The band gap, density and volume per atom of 9 crystals of space group P-42m are shown below. They were computed with VASP at the r2SCAN level.

```
crystal    band gap (eV)  density (g/cm³)  volume per atom (Å³)
Al2GaInN4           2.38             5.16                 11.84
GaInB2N4            2.29             5.88                  9.25
Sc2GaInN4           1.96             4.90                 13.99
AlGa2InP4           1.78             3.90                 21.57
Zn4TeSe2S           1.58             5.16                 23.27
Li2VCuS4            1.43             2.26                 23.54
Ag2HgI4             1.40             5.71                 38.39
Si6SnPb             0.00             4.31                 23.81
Hg4TeSe2S           0.00             7.70                 30.19
```

Crystals with a larger band gap mostly have a smaller volume per atom. Ag2HgI4 goes against this tendency when set beside Si6SnPb. Its band gap is larger (1.40 eV against 0.00 eV). Its volume per atom is larger (38.39 Å³ against 23.81 Å³). The mean band gap is 2.10 eV for the 4 crystals that contain indium. It is 0.88 eV for the rest.